A comparison of films that contain gallium by electron affinity, band gap and ionisation energy

The table below lists the electron affinity, band gap and ionisation energy of 11 films that contain gallium, all of which I calculated with vdW-DF-C09 in SIESTA. Before these calculations, I had relaxed the crystal structures with PBEsol.

```
crystal            crystal structure                    film  electron affinity (eV)  band gap (eV)  ionisation energy (eV)
Ba3GaN3(0001)                 P6_3/m                  11.4 Å                     1.7          0.680                    2.33
Ga3SbP2(11-20)                  P3m1                   8.0 Å                     4.0          0.875                    4.86
GaIn2As3(010)                     Cc                  19.0 Å                     4.4          0.522                    4.88
Ga2AsP(110)                        –  8 Å, As at the surface                     4.0          0.978                    5.00
Ga2PN(110)                         –   8 Å, N at the surface                     4.9          0.149                    5.04
Ga3AsP2(100)                   I-4m2                   7.8 Å                     4.0          1.046                    5.09
AlGa2SbAs2(100)               Pmn2_1                   4.1 Å                     3.6          1.552                    5.12
GaAs(11-20)                 wurtzite                   6.0 Å                     4.4          0.862                    5.30
GaInO3(0001)                     R-3                   4.7 Å                     4.0          1.358                    5.38
Al3Ga2AsP4(11-20)                R3m                   3.9 Å                     3.6          1.995                    5.63
AlGa5N6(10-10)                  P31m                  14.3 Å                     3.8          2.160                    5.99
```

- Crystals with a higher ionisation energy mostly have a larger band gap as well, though this is a tendency and not a strict rule.
- For Ga2PN(110) and Ga3SbP2(11-20), the relation is reversed. The ionisation energy of Ga2PN(110) is higher (5.04 eV against 4.86 eV), but its band gap is smaller (0.149 eV against 0.875 eV).
- A similar ionisation energy does not mean a similar band gap here. Ga2AsP(110) and Ga2PN(110) have ionisation energies of 5.00 eV and 5.04 eV, but band gaps of 0.978 eV and 0.149 eV.
- At the top of the range for ionisation energy is AlGa5N6(10-10) with 5.99 eV, and at the bottom is Ba3GaN3(0001) with 2.33 eV.